Maximum atomic spin moment, maximum gap near the Fermi level and substitution energy across bismuth-doped crystals

The table lists maximum atomic spin moment, maximum gap near the Fermi level and substitution energy for 9 bismuth-doped crystals, calculated with PBEsol in VASP.

| crystal | crystal structure | defect | max. spin moment of an atom (μB) | max. gap near the Fermi level (eV) | substitution energy (eV) |
|---|---|---|---|---|---|
| ZrSiO4 | I4_1/amd | Bi-doped, cell of 48 atoms | 0.153 | 2.52 | 8.999 |
| ZrO2 | Ccce | Bi-doped, +2% biaxial strain in the (110) plane, cell of 24 atoms | 0.173 | 2.97 | 7.897 |
| Sc2Ge2O7 | C2/m | Bi-doped, cell of 33 atoms | 0.197 | 2.34 | 3.994 |
| Si2GeO6 | C2 | Bi-doped, cell of 36 atoms | 0.158 | 3.15 | 3.739 |
| K2Se | I4/mmm | Bi-doped, +1.5% biaxial strain in the (001) plane, cell of 24 atoms | 0.337 | 1.01 | 3.127 |
| MgZnSn2O6 | R3 | Bi-doped, cell of 40 atoms | 0.155 | 0.99 | 2.775 |
| MgTe | Imm2 | Bi-doped, +0.5% biaxial strain in the (110) plane, cell of 32 atoms | 0.258 | 1.69 | 2.673 |
| ZnSnO3 | R-3 | Bi-doped, cell of 40 atoms | 0.142 | 0.73 | 2.632 |
| MnNiF4 | Cmmm | Bi-doped, cell of 24 atoms | 4.511 | 0.65 | 0.037 |

- The substitution energy ranges from 0.037 eV for Bi-doped MnNiF4 to 8.999 eV for Bi-doped ZrSiO4.
- The substitution energy and the maximum gap near the Fermi level largely follow each other: a higher substitution energy usually comes with a larger maximum gap near the Fermi level.
- Against this tendency, Bi-doped ZrSiO4 has a higher substitution energy than Bi-doped Si2GeO6 (8.999 eV against 3.739 eV) and still a smaller maximum gap near the Fermi level (2.52 eV against 3.15 eV).